Below are the ionisation energy, band gap, electron affinity and surface energy of 17 films with (11-20) faces. All values were calculated with PBE in Quantum ESPRESSO.

```
crystal	crystal structure	film	ionisation energy (eV)	band gap (eV)	electron affinity (eV)	surface energy (J/m²)
LuScBiSb(11-20)	R3m	4.3 Å	4.4	0.51	3.889	0.8
Mg2BeCd2Te5(11-20)	R3m	9.0 Å	5.5	1.93	3.597	0.2
Zn5SeS4(11-20)	R3m	7.8 Å	6.0	2.27	3.733	0.4
AlGa4As5(11-20)	R3m	8.1 Å	5.0	1.08	3.949	0.6
AlGa2In2As5(11-20)	R3m	4.2 Å	5.3	1.62	3.638	0.4
AlInCu2Se4(11-20)	P-3m1	3.9 Å	5.7	1.89	3.811	0.0
RbLaO2(11-20)	R-3m	7.5 Å	3.2	2.04	1.183	0.7
AlBN2(11-20)	P3m1	5.7 Å	5.1	2.32	2.745	0.5
AlInSbP(11-20)	P3m1	6.4 Å	4.9	0.33	4.588	0.3
Na3BrCl2(11-20)	P-6m2	6.0 Å	6.2	3.99	2.239	0.3
CdPb3S4(11-20)	R-3m	10.4 Å	4.8	0.76	4.002	0.3
In3As2P(11-20)	P3m1	4.3 Å	5.2	1.63	3.586	0.4
Al3GaAs3P(11-20)	R3m	8.0 Å	5.3	1.18	4.170	0.7
LiScS2(11-20)	R-3m	3.7 Å	6.3	2.90	3.368	0.6
Ga2SbP(11-20)	R3m	6.2 Å	4.9	0.19	4.717	0.5
In5As3P2(11-20)	R3m	4.3 Å	5.2	1.64	3.575	0.4
LiTaO3(11-20)	R-3	10.5 Å	7.0	4.11	2.928	0.9
```

At the top of the range in band gap stood LiTaO3(11-20) with 4.11 eV, and at the bottom Ga2SbP(11-20) with 0.19 eV. As a tendency, crystals with a larger electron affinity showed a smaller band gap. This did not hold for Zn5SeS4(11-20) and In5As3P2(11-20). Zn5SeS4(11-20) had a larger electron affinity (3.733 eV, against 3.575 eV for In5As3P2(11-20)), and yet its band gap was larger: 2.27 eV against 1.64 eV. For the crystals that contain antimony, 3 in all, the mean band gap came to 0.34 eV. The others averaged 2.10 eV.